**Results for films that contain tin: minimum direct gap and surface energy**

The table lists minimum direct gap and surface energy for 17 films that contain tin. We compute all values with PBE in CP2K.

| crystal | crystal structure | film | minimum direct gap (eV) | surface energy (J/m²) |
|---|---|---|---|---|
| Sn3Te2(010) | P2_1/m | 6.0 Å | 0.4 | 0.20 |
| AgSnSe2(11-20) | R-3m | 8.1 Å | 0.6 | 0.32 |
| HfSnO4(100) | Cmmm | 10.1 Å | 0.9 | 1.02 |
| SnPbSe2(11-20) | R-3m | 4.3 Å | 1.4 | 0.17 |
| Ge2SnTeSe2(11-20) | P3m1 | 8.3 Å | 0.9 | 0.20 |
| HfSnS4(110) | Imma | 10.4 Å | 1.0 | 0.35 |
| SiSn2C(11-20) | P3m1 | 3.9 Å | 0.3 | 0.50 |
| GeSnTeS(010) | Cm | 4.2 Å | 1.5 | 0.18 |
| GeSnO4(100) | P-42_1m | 9.3 Å | 1.5 | 0.86 |
| Cs2SnI6(111) | Fm-3m | 13.9 Å | 0.4 | 0.05 |
| Si2GeSnC2(100) | I-4m2 | 3.5 Å | 0.2 | 0.74 |
| K2Sn2SbAs(11-20) | P3m1 | 4.3 Å | 0.7 | 0.30 |
| SnS2(110) | I-42d | 10.9 Å | 1.5 | 0.49 |
| ZnSnO3(001) | C2/m | 12.0 Å | 1.5 | 0.57 |
| SnSiO4(110) | C222_1 | 10.5 Å | 2.5 | 0.55 |
| SnPbSeS(11-20) | R3m | 8.5 Å | 1.2 | 0.21 |
| MgSnAs2(11-20) | R3m | 8.6 Å | 0.6 | 0.46 |

Comparing the minimum direct gap with the surface energy across the table reveals no clear pattern. For the 4 entries that contain oxygen, the mean surface energy comes to 0.75 J/m². The other entries give 0.32 J/m². The surface energy is highest for HfSnO4(100) (1.02 J/m²) and lowest for Cs2SnI6(111) (0.05 J/m²).